Data for point defects in crystals that contain sulfur: maximum gap near the Fermi level and substitution energy

For 12 point defects in crystals that contain sulfur, the maximum gap near the Fermi level and substitution energy were calculated with PBE+D3(BJ), using Quantum ESPRESSO. The values are given in the table below.

| crystal | crystal structure | defect | max. gap near the Fermi level (eV) | substitution energy (eV) |
|---|---|---|---|---|
| SnS2 | P6_3mc | O-doped, cell of 24 atoms | 0.9 | −1.034 |
| Sn4Se3S5 | P3m1 | Al-doped, cell of 36 atoms | 0.4 | −0.509 |
| HgS | P3_221 | Se-doped, cell of 24 atoms | 1.1 | 0.164 |
| Sb2S3 | R-3m | Cl-doped, −0.5% biaxial strain in the (0001) plane, cell of 35 atoms | 0.3 | 0.214 |
| BiSI | Pnma | Se-doped, cell of 24 atoms | 1.6 | 0.227 |
| CuBiSCl2 | Cmcm | Se-doped, cell of 30 atoms | 0.7 | 0.331 |
| Bi2Sb2Te5S | Cm | Ge-doped, cell of 30 atoms | 0.3 | 0.333 |
| In4Se3S | P3m1 | Zn-doped, cell of 32 atoms | 0.2 | 0.625 |
| In2SeS | R3m | Te-doped, cell of 28 atoms | 0.5 | 0.712 |
| Al4Te2SeS | P3m1 | Sn-doped, cell of 32 atoms | 0.6 | 1.244 |
| SbSI | Pnma | Se-doped, cell of 24 atoms | 1.3 | 1.713 |
| BiSCl | Pnma | Sb-doped, cell of 24 atoms | 0.9 | 2.337 |

The values of the maximum gap near the Fermi level and of the substitution energy show no evident relation to each other in this table. Of the crystals listed, Sb-doped BiSCl has the highest substitution energy, at 2.337 eV, and O-doped SnS2 the lowest, at −1.034 eV.